### Fermi velocities of crystals that contain zirconium

Calculations with r2SCAN in VASP 6.6.1 give the Fermi velocities of the 7 crystals that contain zirconium shown in the table. Before these calculations, the structures were relaxed with PBE+D3(BJ). Mean atomic masses derive from the formulas, not from the calculations.

```
crystal  structure  mean atomic mass (u)  mean Fermi velocity (×10⁵ m/s)
ZrBr          R-3m                  85.6                            1.85
ZrCl          R-3m                  63.3                            2.35
ZrMoPBr       Pmm2                  74.5                            2.42
ZrMoPCl       Pmm2                  63.4                            2.87
ZrMoPI        Pmm2                  86.3                            3.24
ZrTeSe        P3m1                  99.3                            4.06
ZrTe2    CdI2 type                 115.5                            5.17
```

The Fermi velocity ranges from 1.85 ×10⁵ m/s for ZrBr to 5.17 ×10⁵ m/s for ZrTe2. The Fermi velocity broadly follows the mean atomic mass: crystals whose mean atomic mass is higher mostly have a higher Fermi velocity.

ZrBr departs from this: its mean atomic mass is higher than that of ZrMoPCl (85.6 u against 63.4 u), yet its Fermi velocity is lower (1.85 ×10⁵ m/s against 2.87 ×10⁵ m/s). The mean atomic mass of ZrBr (85.6 u) is close to that of ZrMoPI (86.3 u), while the Fermi velocity is 1.85 ×10⁵ m/s and 3.24 ×10⁵ m/s respectively.